# Computed band gap and maximum atomic spin moment of selected crystals that contain iron

In the table, calculated values of the band gap and maximum atomic spin moment are given for 17 crystals that contain iron. The calculations were performed with VASP at the HSE06 level. Prior to these calculations, the structures were relaxed with PBEsol. The column for the mean atomic mass is given by the formula and does not depend on the calculations.

```
crystal     structure  band gap (eV)  max. spin moment of an atom (μB)  mean atomic mass (u)
FePb2TeSe2       P3m1           0.00                             3.474                   126
FeAuSe2          Amm2           0.00                             3.294                   103
Fe2SbTe         P-6m2           0.00                             2.526                    90
FeNiSb          P-62m           0.00                             3.150                    79
RbFeBr4        P4/mmm           1.80                             3.893                    77
Al4FeHgSe8      F-43m           1.96                             3.529                    71
AlFeAs2Se6        R3m           0.00                             3.287                    71
GaFeBi2O6          R3           3.19                             4.182                    64
FeCu           P4/mmm           0.00                             3.066                    60
La2ScFeO6         R-3           1.38                             2.822                    47
Fe3N            P-6m2           0.00                             3.051                    45
Sc2FeBiO6          Cm           3.17                             4.106                    45
ScFeSb2O6         R3m           3.61                             4.209                    44
Fe2Sb2O7         C2/m           0.00                             3.695                    42
Fe2N            P-3m1           0.00                             3.152                    42
AlFeAs2O6         R3m           3.12                             4.213                    33
Li2AlFeO4      Pmn2_1           4.52                             4.129                    20
```

Crystals with a larger band gap tend to have a larger maximum atomic spin moment as well. La2ScFeO6 goes against this: its band gap is larger than that of FePb2TeSe2 (1.38 eV against 0.00 eV), yet its maximum atomic spin moment is smaller (2.822 μB against 3.474 μB). When the crystals are divided according to whether they contain oxygen, mean maximum atomic spin moments of 3.908 μB (for the 7 that do) and 3.242 μB (for the others) are found. Among the crystals listed, the maximum atomic spin moment is largest for AlFeAs2O6, at 4.213 μB, and smallest for Fe2SbTe, at 2.526 μB.